Results for crystals of three elements: mean nearest-neighbour distance, formation energy and density

Below you will find mean nearest-neighbour distance, formation energy and density of 8 crystals of three elements. The numbers come from PET-OMat-S calculations run in UPET 0.3.1.

| crystal | mean nearest-neighbour distance (Å) | formation energy (eV/atom) | density (g/cm³) |
|---|---|---|---|
| AlGa2Sb3 (P6_3mc) | 2.6914 | −0.14 | 4.9 |
| ZrHf2C3 (Immm) | 2.3249 | −0.97 | 10.5 |
| LiMg14Zr (Amm2) | 3.1065 | 0.03 | 2.0 |
| CdSnSb2 (Amm2) | 2.8415 | 0.01 | 5.4 |
| IrSbS (Pmn2_1) | 2.4861 | −0.45 | 9.7 |
| Mn3PtN (P-4m2) | 2.1551 | −0.40 | 9.8 |
| TaNb2N3 (P-62m) | 2.2152 | −1.09 | 10.4 |
| GdCuSn (P6_3mc) | 2.7957 | −0.61 | 8.5 |

Sorting by density mostly sorts by formation energy in reverse: crystals with a higher density generally show a lower formation energy. Mn3PtN goes against this: its density is higher than that of GdCuSn (9.8 g/cm³ against 8.5 g/cm³), yet its formation energy is higher (−0.40 eV/atom against −0.61 eV/atom). For formation energy, the mean is −0.19 eV/atom across the 3 crystals that contain antimony and −0.61 eV/atom across the others.